Net spin moment per atom and Fermi velocity of crystals that contain nitrogen

Calculations with LDA in FLEUR MaX-R8.1 provide the net spin moment per atom and Fermi velocity of 16 crystals that contain nitrogen, which are given in the table below. All structures were first relaxed with PBEsol, and the calculations were then performed on them. The mean atomic mass is included for reference. It is derived from the formula, not from the calculations.

| crystal | structure | mean atomic mass (u) | net moment per atom (μB) | mean Fermi velocity (×10⁵ m/s) |
|---|---|---|---|---|
| VAlN2 | P-4m2 | 26.48 | 0.30 | 2.07 |
| NbCrN2 | P4/mmm | 43.23 | 0.54 | 5.82 |
| CrN | rock salt | 33.00 | 0.69 | 3.16 |
| ZrVCN | P3m1 | 42.05 | 0.00 | 2.31 |
| HfCrCN | R3m | 64.13 | 0.46 | 2.41 |
| ZrCrCN | P4/mmm | 42.31 | 0.46 | 3.16 |
| TaCrN2 | P4/mmm | 65.24 | 0.54 | 6.36 |
| TiVN2 | P-3m1 | 31.71 | 0.00 | 2.60 |
| AlRuN2 | P-4m2 | 39.02 | 0.12 | 2.36 |
| TiCrCN | P4/mmm | 31.47 | 0.00 | 3.16 |
| VFeN2 | P-4m2 | 33.70 | 0.00 | 2.02 |
| HoN | rock salt | 89.47 | 2.00 | 0.26 |
| PrN | rock salt | 77.46 | 0.87 | 0.64 |
| DyYN2 | P4/mmm | 69.86 | 1.26 | 0.36 |
| TiCrCN | R3m | 31.47 | 0.13 | 2.06 |
| HfCrCN | P4/mmm | 64.13 | 0.46 | 3.09 |

A mean net spin moment per atom of 0.07 μB is found for the 4 crystals that contain vanadium, compared with 0.63 μB for the rest. In general, a higher mean atomic mass goes together with a larger net spin moment per atom. Not every pair follows this pattern. For ZrVCN the mean atomic mass is 42.05 u and for VAlN2 it is 26.48 u, so ZrVCN has the higher mean atomic mass, yet the net spin moment per atom of ZrVCN, 0.00 μB, is smaller than the 0.30 μB of VAlN2.